### Point defects in crystals that contain zinc: change in volume per atom, distance to the site's neighbours and maximum gap near the Fermi level

This brief collects calculated values of change in volume per atom, distance to the site's neighbours and maximum gap near the Fermi level for 9 point defects in crystals that contain zinc. All calculations were done with r2SCAN in the unnamed plane-wave code.

```
crystal     crystal structure                      defect  change in volume (%)  mean distance to neighbours (Å)  max. gap near the Fermi level (eV)
ZnGeO3                   Pnma  Si-doped, cell of 40 atoms                 -1.36                            1.821                                 2.9
ZnCd3Te2S2               Cmm2  Cu-doped, cell of 32 atoms                 -0.81                            2.460                                 0.9
Mg3ZnO4                  P2/m  Al-doped, cell of 32 atoms                  1.02                            1.959                                 3.4
Y2ZnNiO6                  R-3  Cd-doped, cell of 40 atoms                  3.74                            2.210                                 1.4
ZnAg2SiS4                  Pc  Ge-doped, cell of 32 atoms                  0.81                            2.227                                 2.0
ZnTe                   P6_422                     3.7% Hg                  0.79                            2.840                                 0.9
Mg2ZnCdO4                  Cm  In-doped, cell of 32 atoms                  1.15                            2.206                                 1.7
ZnSnO3                    R3c  Sb-doped, cell of 40 atoms                  0.99                            2.035                                 1.7
ZnO                  wurtzite  Sb-doped, cell of 36 atoms                  3.31                            2.172                                 1.5
```

As a rule, the maximum gap near the Fermi level is smaller where the distance to the site's neighbours is larger, though the trend is not strict. For Ge-doped ZnAg2SiS4 and Sb-doped ZnO, the relation is reversed. The distance to the site's neighbours of Ge-doped ZnAg2SiS4 is larger (2.227 Å against 2.172 Å), but its maximum gap near the Fermi level is larger (2.0 eV against 1.5 eV). Taking only the 6 crystals that contain oxygen, the maximum gap near the Fermi level averages 2.1 eV. The remaining crystals average 1.3 eV.